Below you will find 6 crystals that contain germanium. Their band gaps were calculated with LDA, and Elk was the program used. One detail to keep in mind is that the crystal structures were relaxed with rev-vdW-DF2 before these calculations were made. Keep in mind that the mean atomic mass needs no calculation of this kind, since the formula already fixes it.

| crystal | structure | mean atomic mass (u) | band gap (eV) |
|---|---|---|---|
| Si2GeC | P-6m2 | 35.2 | 0.000 |
| SiGe2C | P-6m2 | 46.3 | 0.000 |
| GeTe | zinc blende | 100.1 | 0.000 |
| Ge2Sn2Te2SeS | Pm | 93.6 | 0.354 |
| Ge3SnTe2Se2 | Pm | 93.7 | 0.429 |
| Ge3SnTeSe2S | Pm | 81.8 | 0.539 |

In this set of crystals, the mean atomic mass does not tell us much about the band gap. The two show no clear connection.